### Results for crystals that contain bismuth: mean nearest-neighbour distance and formation energy

The values of mean nearest-neighbour distance and formation energy shown here for 9 crystals that contain bismuth were obtained from calculations with PET-OMat-S, run in UPET. The mean atomic mass depends only on the formula of a crystal and is therefore not part of the calculated results.

```
crystal	mean nearest-neighbour distance (Å)	mean atomic mass (u)	formation energy (eV/atom)
BiSbSe3 (Pnma)	2.736	113.5	-0.31
Y8BiSb3S6 (P-6m2)	2.824	82.1	-1.48
Li2NbBiSe6 (P4/m)	2.686	79.0	-0.41
Bi3Sb4Cl3 (C2/m)	2.857	122.0	-0.21
Cd2Bi (cubic Laves)	3.199	144.6	0.12
Pb2BiPS6 (C2/m)	2.472	84.7	-0.14
InBi (Immm)	3.139	161.9	0.03
Ge2Bi2Te3S2 (Cm)	2.648	112.2	-0.12
Bi3N5 (Imm2)	2.240	87.1	1.27
```

In most pairs of crystals, the one with the larger mean nearest-neighbour distance also has the higher mean atomic mass. The comparison of Y8BiSb3S6 with Ge2Bi2Te3S2 runs against the tendency: the mean nearest-neighbour distance of Y8BiSb3S6 is larger (2.824 Å against 2.648 Å), whereas its mean atomic mass is lower (82.1 u against 112.2 u). Here, too, the tendency does not hold. For Li2NbBiSe6, the mean nearest-neighbour distance is larger than for Bi3N5 (2.686 Å and 2.240 Å), whereas the mean atomic mass is lower (79.0 u and 87.1 u). Among these crystals, Cd2Bi has the largest mean nearest-neighbour distance, 3.199 Å, and Bi3N5 has the smallest, 2.240 Å.